### Status of the band gaps calculations for crystals of four elements

The table below lists the band gaps I have calculated so far for 6 crystals of four elements, using WC in ABINIT. I did not relax the structures in this step. They come from an earlier relaxation with PBE. I list the mean atomic mass for reference. It comes from the chemical formula, not from the calculations.

```
crystal            mean atomic mass (u)  band gap (eV)
Li2TaNbO6 (R3)                     38.4          3.488
Sr2ZrTiO6 (Amm2)                   41.0          2.352
Ba3Ti2SnO9 (Amm2)                  51.4          2.312
BaSrTi2O6 (Fm-3m)                  41.7          1.722
Ga3InSb3As (Amm2)                  95.5          0.000
Pt2Ru2Si3Ge (Pm)                   93.6          0.000
```

As far as I can see, the band gap tends to run against the mean atomic mass: where the mean atomic mass is higher, the band gap is usually smaller. I note an exception in Ba3Ti2SnO9 compared with BaSrTi2O6: its mean atomic mass is higher (51.4 u versus 41.7 u), while its band gap is larger (2.312 eV versus 1.722 eV).